The following table covers 9 crystals of space group P-6m2. The formation energy, mean nearest-neighbour distance and elastic constant C44 given there were calculated in SIESTA with PBE.

| crystal | formation energy (eV/atom) | mean nearest-neighbour distance (Å) | C44 (GPa) |
|---|---|---|---|
| Ba2Ag2SeC | −0.140 | 2.782 | 20.9 |
| Ti4TeSe3 | −0.967 | 2.652 | 114.9 |
| Ti2PI | −0.688 | 2.619 | 63.0 |
| Ti4P2IBr | −0.785 | 2.585 | 68.4 |
| Li6TeC | −0.128 | 2.263 | 6.6 |
| Li6SeC | −0.265 | 2.211 | 17.2 |
| HfMoN2 | −1.119 | 2.211 | 170.7 |
| CaZnO2 | −2.125 | 2.186 | 67.3 |
| MgZnO2 | −2.060 | 2.036 | 88.8 |

In the table, HfMoN2 has the highest elastic constant C44 and Li6TeC the lowest elastic constant C44, with values of 170.7 GPa and 6.6 GPa respectively. The elastic constant C44 and the formation energy tend to move in opposite directions: crystals with a higher elastic constant C44 mostly show a lower formation energy. An exception can be seen in Ti4TeSe3, whose elastic constant C44 (114.9 GPa) is higher than that of CaZnO2 (67.3 GPa), while its formation energy (−0.967 eV/atom) is higher than that of CaZnO2 (−2.125 eV/atom). Averaged over the 3 crystals that contain carbon, the elastic constant C44 is 14.9 GPa. For the remaining crystals it is 95.5 GPa.